Here we list 11 crystals of space group Pm-3m together with their maximum zone-centre phonon frequency without LO shift and elastic constant C12. The values are results of PET-OMAD-S calculations that we run in UPET. Unlike the other values, the mean atomic mass follows directly from the formula.

| crystal | mean atomic mass (u) | max. phonon at Γ, no LO shift (cm⁻¹) | C12 (GPa) |
|---|---|---|---|
| Ta3AlC | 116.4 | 756.48 | 145.54 |
| Ti3InC | 54.1 | 653.25 | 78.38 |
| ScRh3B | 72.9 | 587.76 | 110.81 |
| Hf4CN3 | 96.0 | 586.69 | 104.33 |
| Zr4CN3 | 52.4 | 550.70 | 95.30 |
| YRh3B | 81.7 | 528.90 | 112.15 |
| LaRh3B | 91.7 | 451.27 | 107.62 |
| Sc3AlPb | 73.8 | 447.93 | 1.44 |
| Ca3GeN | 41.4 | 345.23 | 27.49 |
| Sr3BiN | 97.2 | 243.12 | 19.50 |
| SrCa3S | 48.0 | 225.73 | 16.69 |

At the top of the range for maximum zone-centre phonon frequency without LO shift stands Ta3AlC with 756.48 cm⁻¹. At the bottom stands SrCa3S with 225.73 cm⁻¹. As a rule, where the maximum zone-centre phonon frequency without LO shift is higher, the elastic constant C12 is higher too. The tendency does not hold for Ti3InC and YRh3B. With 653.25 cm⁻¹ against 528.90 cm⁻¹, Ti3InC has the higher maximum zone-centre phonon frequency without LO shift, yet its elastic constant C12 (78.38 GPa) is lower than that of YRh3B (112.15 GPa). Each step down the group in ScRh3B 587.76 cm⁻¹, YRh3B 528.90 cm⁻¹, LaRh3B 451.27 cm⁻¹ brings a drop in the maximum zone-centre phonon frequency without LO shift. A mean maximum zone-centre phonon frequency without LO shift of 636.78 cm⁻¹ holds for the 4 crystals that contain carbon, against 404.28 cm⁻¹ for the remaining ones.